Table of maximum gap near the Fermi level and distance to the site's neighbours for antimony-doped crystals

Here I have collected maximum gap near the Fermi level and distance to the site's neighbours for 18 antimony-doped crystals. All values were calculated with r2SCAN, using GPAW 26.7.0.

```
crystal,crystal structure,defect,max. gap near the Fermi level (eV),mean distance to neighbours (Å)
C,diamond,"Sb-doped, cell of 32 atoms",3.71,1.92
Cd4Te3Se,R3m,"Sb-doped, cell of 32 atoms",0.84,2.77
SiGe3,R3m,"Sb-doped, cell of 28 atoms",0.56,2.61
Al5As2P3,R3m,"Sb-doped, cell of 30 atoms",1.34,2.59
SiGeSnN4,Imma,"Sb-doped, cell of 28 atoms",2.13,2.09
Si2GeC,I-42d,"Sb-doped, cell of 32 atoms",0.48,2.52
Al4GaInAs6,C222,"Sb-doped, cell of 24 atoms",1.52,2.61
Si3Ge2Sn,P3m1,"Sb-doped, cell of 24 atoms",0.52,2.61
LiHS,Pmc2_1,"Sb-doped, cell of 24 atoms",1.93,1.70
SiGe,P6_3mc,"Sb-doped, cell of 32 atoms",0.29,2.60
Si3Ge3N8,Pm,"Sb-doped, cell of 28 atoms",1.68,2.02
SiGe6,R-3m,"Sb-doped, cell of 42 atoms",0.39,2.63
Si11Ge5,Pm,"Sb-doped, cell of 32 atoms",0.67,2.58
GeTe,R3m,"Sb-doped, cell of 32 atoms",0.26,3.11
HgCdTe2,P-4m2,"Sb-doped, cell of 32 atoms",0.31,2.74
Si5SnC6,Cm,"Sb-doped, cell of 24 atoms",1.28,2.08
NaAlTeS,Pmm2,"Sb-doped, cell of 32 atoms",0.45,2.62
Si3Ge2,R-3m,"Sb-doped, cell of 30 atoms",0.51,2.60
```

- The maximum gap near the Fermi level is largest for Sb-doped C, with 3.71 eV, and smallest for Sb-doped GeTe, with 0.26 eV.
- Broadly, a larger maximum gap near the Fermi level comes with a smaller distance to the site's neighbours in this table, although the pattern is not strict.
- The tendency does not hold for Sb-doped Cd4Te3Se and Sb-doped SiGe. Although Sb-doped Cd4Te3Se has the larger maximum gap near the Fermi level, 0.84 eV compared with 0.29 eV, its distance to the site's neighbours of 2.77 Å is larger than the 2.60 Å of Sb-doped SiGe.
- For the 3 entries that contain carbon, the mean maximum gap near the Fermi level is 1.82 eV. The remaining entries give 0.89 eV.